Point defects in crystals that contain tantalum: calculated distance to the site's neighbours and change in volume per atom

For each of 17 point defects in crystals that contain tantalum, the distance to the site's neighbours and change in volume per atom were calculated using PET-OMat-S as implemented in UPET 0.3.1, and the results are collected in the following table.

```
crystal     crystal structure                      defect  mean distance to neighbours (Å)  change in volume (%)
TaCo2Ir                P4/mmm                    12.5% Ti                           2.6317                -0.551
TaCrO4                   Cmmm  Nb-doped, cell of 24 atoms                           2.0178                 0.237
TaMoN2                    P-6  Nb-doped, cell of 36 atoms                           2.1844                 0.456
TaVC2                I4_1/amd  Mo-doped, cell of 32 atoms                           2.1789                -0.517
TaNb3P4                    C2  Ti-doped, cell of 32 atoms                           2.5303                -0.237
Zr3Ta4C7                 C2/m                     4.76% P                           2.4608                 2.225
TaRe                     Cmmm  Ag-doped, cell of 32 atoms                           2.8368                 0.445
ScTaC2                   R-3m  Nb-doped, cell of 28 atoms                           2.2416                 0.129
Ta3WC2                   P3m1  Nb-doped, cell of 24 atoms                           2.2021                 0.132
TiTaO4                 I4_1md                    16.7% Mn                           2.1663                 0.890
YTaO4                    P2/c                    12.5% Se                           2.5173                17.253
Ta3SbO10                   Pm                        5% N                           2.0326                 0.079
Ta3W4Mo                  Pmm2                    16.7% Nb                           2.8885                 0.028
TaNbCN                   P3m1                       25% H                           2.3035                 0.414
TaN                   WC type                      25% Nb                           2.2482                 0.318
Ti7TaC4                   R3m  Zr-doped, cell of 48 atoms                           2.2526                 0.806
TaNb3As2P2                 Cm   W-doped, cell of 24 atoms                           2.5549                -0.881
```

The data do not reveal any clear connection between the change in volume per atom and the distance to the site's neighbours. The change in volume per atom ranges from -0.881 % for W-doped TaNb3As2P2 to 17.253 % for YTaO4 with 12.5% Se. Taking the 4 entries that contain oxygen separately, we obtain a mean change in volume per atom of 4.615 %, against 0.213 % for the rest of the table.